Calculated values of layer spacing and mean nearest-neighbour distance for 9 sheets that contain tantalum are collected in the table. All calculations used LDA and were run in SIESTA 5.4.2.

| crystal | form | layer spacing (Å) | mean nearest-neighbour distance (Å) |
|---|---|---|---|
| HfTaSe4 | 4 layers | 5.9794 | 2.5951 |
| Ta2ZnS4 | 2 layers | 11.9484 | 2.4609 |
| TaMoSe4 | 2 layers | 6.1839 | 2.5504 |
| TaSe2 | 3 layers | 6.0259 | 2.5806 |
| TaSbSe4 | 3 layers | 6.1017 | 2.6000 |
| Ta2PdSeS5 | 2 layers | 5.6934 | 2.3973 |
| TaPtSeS3 | 2 layers | 5.6737 | 2.4136 |
| TaNbO4 | 2 layers | 4.7264 | 2.0151 |
| TaS2 | 2 layers | 5.8533 | 2.4423 |

- Crystals with a larger mean nearest-neighbour distance tend to have a larger layer spacing as well.
- Compared with Ta2ZnS4, HfTaSe4 has a larger mean nearest-neighbour distance (2.5951 Å against 2.4609 Å) but a smaller layer spacing (5.9794 Å against 11.9484 Å), contrary to the trend.
- Ta2ZnS4 and TaS2 are almost alike in mean nearest-neighbour distance, at 2.4609 Å and 2.4423 Å, while their values of layer spacing, 11.9484 Å and 5.8533 Å, are well apart.
- At the top of the mean nearest-neighbour distance scale stands TaSbSe4 with 2.6000 Å, at the bottom TaNbO4 with 2.0151 Å.